The entries in the table are the density and volume per atom of 16 crystals of space group R32, computed with PET-MAD-S 1.6 in UPET 0.3.1. No calculation enters the mean atomic mass. It follows from the formula of each crystal.

\begin{tabular}{lrrr}
\hline
crystal & density (g/cm³) & mean atomic mass (u) & volume per atom (Å³) \\
\hline
YScAl2O6 & 4.8 & 28.4 & 9.796 \\
Fe2Co & 9.6 & 56.9 & 9.856 \\
LuYAl2O6 & 6.9 & 41.4 & 9.985 \\
TiNb5N6 & 7.9 & 49.7 & 10.493 \\
HfNb5N6 & 9.3 & 60.6 & 10.816 \\
ZrNb5N6 & 8.1 & 53.3 & 10.904 \\
RbLiTa2O6 & 7.3 & 55.0 & 12.485 \\
Ru11W & 13.1 & 108.0 & 13.704 \\
Ni3Se2 & 7.5 & 66.8 & 14.889 \\
Zr3W3Sb2 & 11.7 & 133.6 & 18.907 \\
LiMg2 & 1.4 & 18.5 & 21.489 \\
Zr3Te2S & 7.0 & 93.5 & 22.230 \\
NaLiNb2Se6 & 4.9 & 69.0 & 23.440 \\
RbLiNb2Se6 & 5.0 & 75.2 & 24.875 \\
GaInTe3 & 6.2 & 113.5 & 30.289 \\
Ga7Te10 & 5.3 & 103.8 & 32.308 \\
\hline
\end{tabular}

The largest volume per atom in the table belongs to Ga7Te10 (32.308 Å³), the smallest to YScAl2O6 (9.796 Å³). There is a general tendency in the table for the volume per atom to be larger when the mean atomic mass is higher. The trend does not hold for Fe2Co and LiMg2. With 56.9 u, Fe2Co has the higher mean atomic mass (against 18.5 u for LiMg2), but its volume per atom is smaller: 9.856 Å³ against 21.489 Å³. Taking the 3 crystals that contain tellurium as one group and the rest as another, the mean volume per atom comes to 28.276 Å³ and 14.741 Å³.